# Calculated minimum optical phonon frequency, minimum direct gap and mean nearest-neighbour distance of crystals of space group C2/c

For 7 crystals of space group C2/c I computed minimum optical phonon frequency, minimum direct gap and mean nearest-neighbour distance at the rVV10 level in the unnamed code. The table gives the values. The mean atomic mass is given by the formula and was not part of the calculations.

```
crystal	min. optical phonon at Γ (cm⁻¹)	mean atomic mass (u)	minimum direct gap (eV)	mean nearest-neighbour distance (Å)
HSeC2	31	26.0	0.9	1.37
H8C14N	32	8.3	1.5	1.17
H4C4NO	66	8.2	2.5	1.13
ZnMoO4	64	37.6	2.6	1.85
HgH3CSO3	29	32.9	2.7	1.40
SnF4	107	38.9	2.8	2.08
N	50	14.0	7.2	1.10
```

In most cases I see a larger mean nearest-neighbour distance go along with a higher mean atomic mass. This does not hold for N and H8C14N. Although N has the higher mean atomic mass (14.0 u against 8.3 u), its mean nearest-neighbour distance of 1.10 Å is smaller than that of H8C14N, 1.17 Å. Of all the crystals, SnF4 has the largest mean nearest-neighbour distance, at 2.08 Å, and N has the smallest, at 1.10 Å.